We calculated the mean nearest-neighbour distance, work function and surface energy of 10 films with (110) faces. The method was LDA. The calculations ran in CP2K.

| crystal | crystal structure | film | mean nearest-neighbour distance (Å) | work function (eV) | surface energy (J/m²) |
|---|---|---|---|---|---|
| YAl(110) | CsCl type | 10.1 Å | 3.031 | 3.562 | 1.3 |
| Sn(110) | I4_1/amd | 12.4 Å | 2.958 | 4.683 | 0.7 |
| Cd2SeS(110) | P4/mmm | 13.8 Å | 2.690 | 5.223 | 0.4 |
| ZrNiSn(110) | half-Heusler | 6.4 Å | 2.530 | 4.387 | 2.2 |
| TiMoSi4(110) | F222 | 4.0 Å | 2.516 | 4.613 | 2.3 |
| Si2Sn(110) | I4_1/amd | 5.2 Å | 2.421 | 4.410 | 1.1 |
| AlNi(110) | CsCl type | 16.2 Å | 2.417 | 4.865 | 1.9 |
| ZnCo2Ge(110) | Heusler | 6.0 Å | 2.382 | 5.006 | 1.8 |
| MoB(110) | I4_1/amd | 5.5 Å | 2.023 | 5.233 | 3.4 |
| BP(110) | zinc blende | 4.8 Å | 1.909 | 6.006 | 2.4 |

The surface energy and the mean nearest-neighbour distance tend to move in opposite directions. There may be exceptions. The tendency does not hold for TiMoSi4(110) and ZnCo2Ge(110). The surface energy of TiMoSi4(110) is 2.3 J/m², that of ZnCo2Ge(110) is 1.8 J/m². The mean nearest-neighbour distance of TiMoSi4(110) is 2.516 Å, that of ZnCo2Ge(110) is 2.382 Å, so it is larger for TiMoSi4(110). The highest surface energy in the table belongs to MoB(110), at 3.4 J/m². The lowest belongs to Cd2SeS(110), at 0.4 J/m².